The table lists band gap and effective hole mass for 8 crystals that contain indium. All values were calculated with PBEsol in VASP. Structures come from an earlier relaxation with PBE.

| crystal | band gap (eV) | hole mass (mₑ) |
|---|---|---|
| AlGaIn2N4 (Cm) | 0.69 | 0.25 |
| ScAlIn4N6 (Cm) | 0.66 | 0.39 |
| Sc3InN4 (R-3m) | 0.60 | 0.39 |
| Lu2ScInN4 (R3m) | 0.84 | 0.40 |
| Al2GaInN4 (Cm) | 1.73 | 0.60 |
| In2TeS (Pmn2_1) | 1.06 | 0.66 |
| CaIn2Se4 (I-42m) | 0.95 | 1.47 |
| LuGaIn2O6 (R3) | 1.89 | 2.53 |

Sorting by band gap brings out a trend. A larger band gap generally means a larger effective hole mass. The tendency does not always hold. For Al2GaInN4, the band gap is larger than for CaIn2Se4 (1.73 eV against 0.95 eV), and still its effective hole mass is smaller (0.60 mₑ against 1.47 mₑ). Of the crystals listed, 5 contain nitrogen. For them the effective hole mass averages 0.41 mₑ. The remaining crystals average 1.55 mₑ. Of all entries, LuGaIn2O6 shows the largest effective hole mass (2.53 mₑ) and AlGaIn2N4 the smallest (0.25 mₑ).